## Calculated volume per atom, formation energy and density of crystals that contain lead

In this section I turn to 16 crystals that contain lead. Their volume per atom, formation energy and density, as listed below, come from calculations with PET-MAD-S 1.6 that I carried out in UPET 0.3.1. Unlike the other columns, the mean atomic mass requires no calculation of the kind described here, since it is fixed by the formula.

```
crystal,volume per atom (Å³),formation energy (eV/atom),mean atomic mass (u),density (g/cm³)
Si3Ge4SnPbC (Cm),21.58,0.32,71.27,5.5
GePbC14 (Imm2),7.98,1.20,28.00,5.8
ZnPbSe2 (P6_3mc),30.24,-0.61,107.63,5.9
HgPb3S4 (P-43m),33.07,-0.37,118.80,6.0
MgPb2S3 (P-3m1),23.59,-0.99,89.15,6.3
Ge7SnPb4 (P3m1),30.14,0.22,121.33,6.7
Ge7SnPb4 (Cm),29.98,0.21,121.33,6.7
CdPb2S3 (Immm),24.52,-0.70,103.83,7.0
Pb3SeS2 (C2/m),27.67,-0.70,127.45,7.6
Pb4Se3S (I4/mmm),28.87,-0.68,137.22,7.9
Pb4Te3Se (Pm-3m),33.87,-0.54,161.32,7.9
Pb4Te3S (Cmmm),31.09,-0.32,155.46,8.3
PdSn2Pb2 (P2/c),26.20,-0.15,151.65,9.6
Nb6SnPb (Pm-3),18.99,-0.10,110.42,9.7
Pb4As (I4/mmm),29.59,0.06,180.74,10.1
Pd3Pb2As (R-3m),19.40,-0.26,134.76,11.5
```

On the whole, crystals with a higher density also have a higher mean atomic mass, although the rule is not without exceptions. Consider Nb6SnPb and Pb3SeS2. The density is 9.7 g/cm³ for Nb6SnPb and 7.6 g/cm³ for Pb3SeS2, so Nb6SnPb has the higher density. Its mean atomic mass, however, is lower: 110.42 u, as against 127.45 u. I attribute the lower density of Pb3SeS2 to the room its atoms take up alone: 27.67 Å³ per atom, against 18.99 Å³ in Nb6SnPb. This outweighs the greater mean atomic mass of Pb3SeS2. Of the crystals in the table, Pd3Pb2As has the highest density, 11.5 g/cm³, and Si3Ge4SnPbC the lowest, 5.5 g/cm³. The 4 crystals that contain germanium have a mean density of 6.2 g/cm³, the others one of 8.2 g/cm³. I find GePbC14 and ZnPbSe2 almost equal in density (5.8 g/cm³ and 5.9 g/cm³), yet far apart in mean atomic mass (28.00 u and 107.63 u).